## Values of lattice parameter a and maximum atomic spin moment in crystals of space group P-6m2 that contain sulfur

For 12 crystals of space group P-6m2 that contain sulfur, we calculated the lattice parameter a and maximum atomic spin moment with rev-vdW-DF2, using VASP 6.6.1. The results are collected in the table below. The mean atomic mass listed alongside is simply derived from each formula.

| crystal | mean atomic mass (u) | a (Å) | max. spin moment of an atom (μB) |
|---|---|---|---|
| Mn2SeSO | 47 | 3.26 | 3.698 |
| VMo3S8 | 50 | 3.17 | 0.664 |
| TiReMo2S8 | 57 | 3.22 | 0.469 |
| TaFeS4 | 61 | 3.25 | 1.465 |
| NbReS4 | 68 | 3.28 | 0.000 |
| MnTeS | 72 | 3.31 | 1.724 |
| VWSe2S2 | 76 | 3.23 | 0.766 |
| VWTe2S2 | 92 | 3.30 | 0.682 |
| TaFeTe2S2 | 93 | 3.40 | 1.555 |
| VReTe2S2 | 93 | 3.39 | 0.756 |
| TaReSe2S2 | 98 | 3.33 | 0.359 |
| ReSnTe2S2 | 104 | 3.64 | 0.174 |

Crystals with a larger lattice parameter a mostly show a higher mean atomic mass too, although not every pair need follow this. One exception is given by Mn2SeSO and TiReMo2S8: the lattice parameter a is larger for Mn2SeSO (3.26 Å) than for TiReMo2S8 (3.22 Å), while the mean atomic mass is lower for Mn2SeSO (47 u) than for TiReMo2S8 (57 u). NbReS4 and VWSe2S2 form a further exception. At 3.28 Å, NbReS4 has a larger lattice parameter a than VWSe2S2, which reaches 3.23 Å. Its mean atomic mass, however, is lower than that of VWSe2S2, with 68 u against 76 u. The 5 crystals that contain tellurium have a mean lattice parameter a of 3.41 Å, compared with 3.25 Å for the rest.